Results for crystals that contain sulfur: formation energy, effective electron mass and effective hole mass

In the table I have put together the formation energy, effective electron mass and effective hole mass of 16 crystals that contain sulfur. I calculated every value myself in VASP at the PBEsol level.

```json
[
  {"crystal": "Cd4TeSeS2", "structure": "P1", "formation energy (eV/atom)": -0.522, "electron mass (mₑ)": 0.069, "hole mass (mₑ)": 0.19},
  {"crystal": "Zn3Hg2S5", "structure": "R3m", "formation energy (eV/atom)": -0.522, "electron mass (mₑ)": 0.074, "hole mass (mₑ)": 0.22},
  {"crystal": "ZnHgS2", "structure": "Cm", "formation energy (eV/atom)": -0.464, "electron mass (mₑ)": 0.074, "hole mass (mₑ)": 0.20},
  {"crystal": "Zn2Cd2TeSe2S", "structure": "P2", "formation energy (eV/atom)": -0.545, "electron mass (mₑ)": 0.076, "hole mass (mₑ)": 0.17},
  {"crystal": "Cd3SeS2", "structure": "P3m1", "formation energy (eV/atom)": -0.593, "electron mass (mₑ)": 0.087, "hole mass (mₑ)": 0.26},
  {"crystal": "Zn2CdHgS4", "structure": "Pm", "formation energy (eV/atom)": -0.572, "electron mass (mₑ)": 0.100, "hole mass (mₑ)": 0.25},
  {"crystal": "ZnCd3SeS3", "structure": "Ima2", "formation energy (eV/atom)": -0.632, "electron mass (mₑ)": 0.106, "hole mass (mₑ)": 0.28},
  {"crystal": "Zn4TeSe2S", "structure": "P3m1", "formation energy (eV/atom)": -0.593, "electron mass (mₑ)": 0.106, "hole mass (mₑ)": 0.25},
  {"crystal": "Ga2Cu2SeS3", "structure": "Pc", "formation energy (eV/atom)": -0.572, "electron mass (mₑ)": 0.107, "hole mass (mₑ)": 0.28},
  {"crystal": "CuAgHgSiS4", "structure": "I-4", "formation energy (eV/atom)": -0.392, "electron mass (mₑ)": 0.113, "hole mass (mₑ)": 0.29},
  {"crystal": "MgCdSeS", "structure": "I2_12_12_1", "formation energy (eV/atom)": -0.945, "electron mass (mₑ)": 0.171, "hole mass (mₑ)": 0.44},
  {"crystal": "Li2In2Te3S", "structure": "C2", "formation energy (eV/atom)": -0.661, "electron mass (mₑ)": 0.203, "hole mass (mₑ)": 0.33},
  {"crystal": "Mg5TeS4", "structure": "R3m", "formation energy (eV/atom)": -1.256, "electron mass (mₑ)": 0.234, "hole mass (mₑ)": 0.44},
  {"crystal": "LiInS2", "structure": "I-42d", "formation energy (eV/atom)": -0.945, "electron mass (mₑ)": 0.289, "hole mass (mₑ)": 0.56},
  {"crystal": "B2CS", "structure": "I-42d", "formation energy (eV/atom)": -0.241, "electron mass (mₑ)": 0.354, "hole mass (mₑ)": 0.33},
  {"crystal": "Au2BiS3", "structure": "P2_1/c", "formation energy (eV/atom)": -0.164, "electron mass (mₑ)": 1.178, "hole mass (mₑ)": 0.75}
]
```

Crystals with a larger effective hole mass mostly have a larger effective electron mass as well, though this is a tendency and not a strict rule. An example that breaks the pattern is MgCdSeS compared with B2CS. Its effective hole mass (0.44 mₑ) is larger than that of B2CS (0.33 mₑ), and still its effective electron mass (0.171 mₑ) is smaller than the 0.354 mₑ of B2CS. At the top of the range for effective hole mass is Au2BiS3 with 0.75 mₑ, and at the bottom is Zn2Cd2TeSe2S with 0.17 mₑ.